Change in volume per atom and maximum atomic spin moment across point defects in crystals that contain bromine

Below are change in volume per atom and maximum atomic spin moment of 9 point defects in crystals that contain bromine. All values come from r2SCAN+D3(BJ) calculations in VASP 6.6.1.

| crystal | crystal structure | defect | change in volume (%) | max. spin moment of an atom (μB) |
|---|---|---|---|---|
| BiBr3 | C2/m | Si-doped, cell of 32 atoms | -2.408 | 0.28 |
| SbBr3 | R-3 | Sn-doped, cell of 32 atoms | -2.292 | 0.29 |
| InBrO | Pmmn | 12.5% S | -0.783 | 0.55 |
| H6C6Br3N | P2_1/m | S-doped, cell of 32 atoms | -0.761 | 0.38 |
| BeBr2 | Ibam | 5% Se | -0.657 | 0.52 |
| BiSBr | Pnma | Ge-doped, cell of 24 atoms | -0.568 | 0.28 |
| Bi2BrClO2 | P4mm | Pb-doped, cell of 24 atoms | 0.526 | 0.21 |
| NbBr4 | C2/m | 4.17% Te | 1.870 | 0.80 |
| BrF3 | Cmc2_1 | 25% Te | 2.067 | 0.50 |

Across these crystals, the change in volume per atom gives no clear indication of the maximum atomic spin moment. The largest change in volume per atom is found for BrF3 with 25% Te and the smallest change in volume per atom for Si-doped BiBr3, at 2.067 % and -2.408 %.